**Computed values: change in volume per atom and distance to the site's neighbours of point defects in crystals that contain tin**

Here are 11 point defects in crystals that contain tin. For each one the table gives the change in volume per atom and distance to the site's neighbours. These are calculated values, from MACE-MPA-0 runs in MACE.

```
crystal	crystal structure	defect	change in volume (%)	mean distance to neighbours (Å)
GeSn	wurtzite	12.5% Sb	2.70	2.81
Ge5Sn2Pb3	R3m	12.5% Bi	0.88	2.77
Si5Ge6Sn	Pm	Ga-doped, cell of 24 atoms	0.77	2.45
Si3Sn2	C2/m	25% In	0.44	2.67
HfGeSn2N4	Cm	V-doped, cell of 32 atoms	0.24	1.85
Ti2SnC	P6_3/mmc	Sb-doped, +1.6% biaxial strain in the (0001) plane, cell of 32 atoms	-0.26	3.08
Si3Sn	P-3m1	P-doped, cell of 32 atoms	-0.40	2.42
Ge7Sn	Pmm2	As-doped, cell of 32 atoms	-1.28	2.55
MgCdSn2O6	R3	25% Al	-3.41	1.98
ZnSnO2	Pm	25% N	-3.71	2.07
InAu2SnBi2	R3m	25% As	-4.03	2.87
```

GeSn with 12.5% Sb has the largest change in volume per atom in the table, at 2.70 %. InAu2SnBi2 with 25% As has the smallest change in volume per atom, at -4.03 %. Sorting by distance to the site's neighbours does not sort by change in volume per atom. In this set they seem unrelated. Split the table in two. The 5 crystals that contain germanium have a mean change in volume per atom of 0.66 %. The others have a mean of -1.90 %.